Here we have 7 crystals of space group Amm2, and for each of them the density, mean nearest-neighbour distance and formation energy as calculated with PBEsol. The calculations were run in Quantum ESPRESSO 7.5.

```
crystal     density (g/cm³)  mean nearest-neighbour distance (Å)  formation energy (eV/atom)
ZrTi2NbSi8             4.76                                 2.51                     −0.6469
ZnAl4Ag2Pd             6.59                                 2.63                     −0.2194
NbV2CN2                6.65                                 2.02                     −0.8313
BaZr2PbO6              7.11                                 2.17                     −2.9754
Zr2HfTiS8              4.01                                 2.42                     −1.4266
Zr2HfTiO8              6.92                                 2.00                     −3.3975
Zr2HfTiSe8             5.62                                 2.55                     −1.1450
```

As a rule, though not a strict one, the crystals with a larger mean nearest-neighbour distance are also those with a higher formation energy. Zr2HfTiS8 does not fit this tendency: its mean nearest-neighbour distance is larger than that of NbV2CN2 (2.42 Å against 2.02 Å), yet its formation energy is lower (−1.4266 eV/atom against −0.8313 eV/atom). Consider the series Zr2HfTiO8 2.00 Å, Zr2HfTiS8 2.42 Å, Zr2HfTiSe8 2.55 Å. Only one element changes, moving down its group, and each step brings a larger value of the mean nearest-neighbour distance.